Listed here are 15 crystals of space group Pm with their longitudinal speed of sound and mean nearest-neighbour distance, each obtained from a MACE-MPA-0 calculation in MACE 0.3.16.

```json
[
  {"crystal": "Rb2Y2S3O", "longitudinal speed of sound (km/s)": 4.351, "mean nearest-neighbour distance (Å)": 2.70},
  {"crystal": "Co2Ni2Si3Ge", "longitudinal speed of sound (km/s)": 6.511, "mean nearest-neighbour distance (Å)": 2.29},
  {"crystal": "CoNi6IrSi8", "longitudinal speed of sound (km/s)": 6.259, "mean nearest-neighbour distance (Å)": 2.29},
  {"crystal": "CoPt3Si3Ge", "longitudinal speed of sound (km/s)": 4.864, "mean nearest-neighbour distance (Å)": 2.40},
  {"crystal": "Ni7PtSi6Ge2", "longitudinal speed of sound (km/s)": 5.803, "mean nearest-neighbour distance (Å)": 2.32},
  {"crystal": "NiPd2RuSi4", "longitudinal speed of sound (km/s)": 5.934, "mean nearest-neighbour distance (Å)": 2.39},
  {"crystal": "Hf2Ta3NbC6", "longitudinal speed of sound (km/s)": 7.063, "mean nearest-neighbour distance (Å)": 2.25},
  {"crystal": "Co4W4B2AsP", "longitudinal speed of sound (km/s)": 6.007, "mean nearest-neighbour distance (Å)": 2.24},
  {"crystal": "K2Y2S3O", "longitudinal speed of sound (km/s)": 4.921, "mean nearest-neighbour distance (Å)": 2.66},
  {"crystal": "Co6Ni2Si3Ge", "longitudinal speed of sound (km/s)": 6.484, "mean nearest-neighbour distance (Å)": 2.32},
  {"crystal": "Ni3RuSiGe3", "longitudinal speed of sound (km/s)": 5.306, "mean nearest-neighbour distance (Å)": 2.37},
  {"crystal": "Ni2PdPtSiGe3", "longitudinal speed of sound (km/s)": 4.691, "mean nearest-neighbour distance (Å)": 2.40},
  {"crystal": "Cs2Y2S3O", "longitudinal speed of sound (km/s)": 3.980, "mean nearest-neighbour distance (Å)": 2.74},
  {"crystal": "Mn2Cu4SiGeS8", "longitudinal speed of sound (km/s)": 5.180, "mean nearest-neighbour distance (Å)": 2.26},
  {"crystal": "La3TiO6", "longitudinal speed of sound (km/s)": 5.130, "mean nearest-neighbour distance (Å)": 2.22}
]
```

For longitudinal speed of sound, the range runs from 3.980 km/s for Cs2Y2S3O up to 7.063 km/s for Hf2Ta3NbC6. Crystals with a higher longitudinal speed of sound mostly have a smaller mean nearest-neighbour distance, though not in every case. For Co6Ni2Si3Ge and La3TiO6, things go the other way: Co6Ni2Si3Ge leads in longitudinal speed of sound with 6.484 km/s against 5.130 km/s, but its mean nearest-neighbour distance is larger, at 2.32 Å compared with 2.22 Å. In the series K2Y2S3O 4.921 km/s, Rb2Y2S3O 4.351 km/s, Cs2Y2S3O 3.980 km/s, where one element moves down its group, the longitudinal speed of sound falls at each step.

Whether each of these crystals can actually be made is not shown by such calculations. Some of them exist only on paper.